The following table gathers 9 point defects in crystals that contain ruthenium, together with their defect formation energy, maximum shift of a host atom and density of states near the Fermi level as calculated at the PBEsol level in the unnamed code.

| crystal | crystal structure | defect | defect formation energy (eV) | max. shift of a host atom (Å) | DOS within 0.4 eV of the Fermi level (states/eV per atom) |
|---|---|---|---|---|---|
| LaRu4P12 | Im-3 | Ru-on-P antisite, cell of 34 atoms | 3.316 | 0.17 | 0.28 |
| In2Ru | Fddd | Ru vacancy, cell of 23 atoms | 0.945 | 0.07 | 0.32 |
| RuO2 | Pa-3 | Ru vacancy, cell of 23 atoms | 0.883 | 0.22 | 0.62 |
| RhRu11 | Amm2 | H interstitial, cell of 37 atoms | 0.117 | 0.04 | 0.78 |
| YAlRu3Si | P-6m2 | Al-on-Y antisite, cell of 36 atoms | 3.124 | 0.22 | 0.88 |
| Nb7Ru | I4/mmm | Nb vacancy (site 3 of 3), cell of 31 atoms | 3.520 | 0.16 | 0.94 |
| Ru | fcc | B interstitial, cell of 37 atoms | −0.207 | 0.15 | 1.00 |
| NiRu | R-3m | B interstitial, cell of 33 atoms | −0.316 | 0.28 | 1.33 |
| V15Ru | Pm-3m | V vacancy (site 4 of 4), cell of 31 atoms | 2.728 | 0.14 | 1.38 |

As for the maximum shift of a host atom, the two ends of the range are marked by the B interstitial in NiRu with 0.28 Å and by the H interstitial in RhRu11 with 0.04 Å. For this set of crystals, the density of states near the Fermi level neither rises nor falls in any recognisable way with the maximum shift of a host atom. The defect energies are for neutral defects, with atoms exchanged with the pure elements.